The numbers in this table are calculated, not measured: band gaps for 15 crystals that contain oxygen, from HSE06 runs in the unnamed code. The structures used here were relaxed with r2SCAN first. The column for mean atomic mass is just taken from the formula, no calculation involved.

```
crystal                    band gap (eV)  mean atomic mass (u)
CuAuO2 (R-3m)                        0.0                  73.1
WO3 (P6/mmm)                         1.7                  58.0
Ba2HfTiO6 (Amm2)                     4.4                  59.7
Ba2TaBiO6 (R-3)                      3.6                  76.1
ScAlO3 (cubic perovskite)            2.9                  24.0
Ba2TiRuO6 (P4/mmm)                   0.0                  52.0
BaPdO3 (P6_3/mmc)                    3.2                  58.3
Sc6In2O (Fm-3m)                      0.0                  57.3
SrCaNb2O6 (P4/mmm)                   0.0                  41.0
Rh2WO6 (P4_2/mnm)                    1.2                  54.0
NbO2 (rutile)                        0.0                  41.6
ZrO2 (P4_2/nmc)                      5.7                  41.1
Sc2AsO (R-3m)                        0.0                  45.2
Ti6NO2 (P-31m)                       0.0                  37.0
Zr3HfO8 (Pmmm)                       5.0                  48.3
```

We see no clear connection between band gap and mean atomic mass for these crystals.